# Crystals of three elements, calculated effective electron mass, elastic constant C12, elastic constant C11 and transverse speed of sound

The table holds effective electron mass, elastic constant C12, elastic constant C11 and transverse speed of sound for 10 crystals of three elements. The values come from rev-vdW-DF2 calculations run in CP2K.

| crystal | structure | electron mass (mₑ) | C12 (GPa) | C11 (GPa) | transverse speed of sound (km/s) |
|---|---|---|---|---|---|
| YAlN2 | R-3m | 0.31 | 132.9 | 327.63 | 4.13 |
| ScInN2 | P3m1 | 0.20 | 115.4 | 213.85 | 3.01 |
| ScPtSb | half-Heusler | 0.15 | 84.9 | 174.09 | 2.41 |
| LiGaS2 | I-42d | 0.33 | 29.6 | 62.64 | 2.73 |
| Ge4SeS3 | R3m | 0.37 | 29.0 | 99.61 | 2.43 |
| BaMg2Sb2 | P-3m1 | 0.28 | 22.4 | 68.71 | 2.37 |
| KSnP | P6_3mc | 0.13 | 17.0 | 61.72 | 2.34 |
| CsCdBr3 | cubic perovskite | 0.14 | 16.0 | 52.95 | 1.74 |
| RbCdBr3 | cubic perovskite | 0.15 | 15.5 | 53.53 | 1.73 |
| BaLiBi | P-6m2 | 0.07 | 15.0 | 59.12 | 1.83 |

The tendency is clear but not strict: a higher transverse speed of sound usually means a higher elastic constant C12. LiGaS2 and ScPtSb do not fit. The transverse speed of sound is higher for LiGaS2 (2.73 km/s against 2.41 km/s), while the elastic constant C12 of LiGaS2 is lower (29.6 GPa against 84.9 GPa). Nearly equal transverse speed of sound does not mean nearly equal elastic constant C12. For ScPtSb and Ge4SeS3 the transverse speed of sound is 2.41 km/s and 2.43 km/s, the elastic constant C12 84.9 GPa and 29.0 GPa. Of all entries, YAlN2 has the highest transverse speed of sound, at 4.13 km/s, and RbCdBr3 the lowest, at 1.73 km/s.